Elemental crystals: calculated volume per atom and basal-plane phonon-limited resistivity at 300 K

Listed here are 11 elemental crystals together with their volume per atom and basal-plane phonon-limited resistivity at 300 K, as calculated in the unnamed plane-wave code at the PBEsol level.

```
crystal,structure,volume per atom (Å³),basal-plane phonon-limited resistivity at 300 K (μΩ cm)
Cu,R-3m,11.3,1.9
Hf,hcp,21.6,30.6
Pt,P6_3/mmc,15.1,13.8
Y,R-3m,30.9,57.7
Sc,hcp,23.6,62.7
Pd,R-3m,14.6,12.4
Sc,R-3m,23.6,66.4
Au,I4/mmm,17.0,2.4
Pd,P6_3/mmc,14.6,13.4
Cu,hcp,11.3,2.2
In,hcp,25.7,12.2
```

There is a broad tendency for the basal-plane phonon-limited resistivity at 300 K and the volume per atom to rise together, with some exceptions. Hf does not follow this pattern: its basal-plane phonon-limited resistivity at 300 K is higher than that of In (30.6 μΩ cm against 12.2 μΩ cm), yet its volume per atom is smaller (21.6 Å³ against 25.7 Å³). Pd (R-3m) and In have almost the same basal-plane phonon-limited resistivity at 300 K (12.4 μΩ cm and 12.2 μΩ cm) but clearly different values of volume per atom (14.6 Å³ and 25.7 Å³).